Below are density, band gap and lattice parameter a of 11 crystals of space group Pc that contain selenium. The values come from PBEsol calculations run in GPAW. Whether all of these crystals can be made is not settled by calculations of this kind. Some are known only on paper.

| crystal | density (g/cm³) | band gap (eV) | a (Å) |
|---|---|---|---|
| ZnSe2C2 | 5.454 | 0.000 | 5.23 |
| VMoSe4 | 6.501 | 0.000 | 6.11 |
| GeSeS | 4.052 | 1.716 | 6.16 |
| HfVSe4 | 7.156 | 0.000 | 6.21 |
| ZrHfSe4 | 7.274 | 0.538 | 6.38 |
| Li2MgSnSe3S | 3.575 | 1.932 | 6.65 |
| Li2MgSnSe4 | 3.830 | 1.842 | 6.76 |
| Li2AlGaSe4 | 3.817 | 2.349 | 6.79 |
| VSnSe4 | 6.077 | 0.000 | 6.93 |
| BaHg2Si2Se7 | 5.512 | 1.029 | 7.11 |
| ZrSnTeSeS2 | 5.146 | 0.000 | 7.60 |

- Lattice parameter a and density show no clear relation in this table.
- GeSeS and HfVSe4 have nearly the same lattice parameter a (6.16 Å, 6.21 Å) but clearly different density (4.052 g/cm³, 7.156 g/cm³).
- Of all entries, ZrSnTeSeS2 shows the largest lattice parameter a (7.60 Å) and ZnSe2C2 the smallest (5.23 Å).